### Volume per atom and band gap of crystals of space group Cmmm that contain bromine

For 10 crystals of space group Cmmm that contain bromine we have calculated the volume per atom and band gap with PBE, using VASP 6.6.1, and the results are collected in the following table.

\begin{tabular}{lrr}
\hline
crystal & volume per atom (Å³) & band gap (eV) \\
\hline
NbBrN & 17.510 & 0.0 \\
Na6BrCl5 & 23.721 & 4.8 \\
Ag2PbPBr & 25.974 & 0.0 \\
MgZnBr4 & 27.604 & 2.2 \\
Na2PbPBr & 29.622 & 0.0 \\
KScBr4 & 36.866 & 2.4 \\
K2PbPBr & 36.937 & 0.0 \\
Cs4HBr2F & 38.146 & 3.2 \\
Rb2PbPBr & 40.596 & 0.0 \\
Cs2PbPBr & 45.389 & 0.0 \\
\hline
\end{tabular}

If one sorts the table by band gap, the volume per atom shows no clear pattern along the list. The largest volume per atom in the table belongs to Cs2PbPBr (45.389 Å³), the smallest to NbBrN (17.510 Å³). Consider the series Na2PbPBr 29.622 Å³, K2PbPBr 36.937 Å³, Rb2PbPBr 40.596 Å³, Cs2PbPBr 45.389 Å³. One element is replaced by the next one down its group, and each time the volume per atom increases.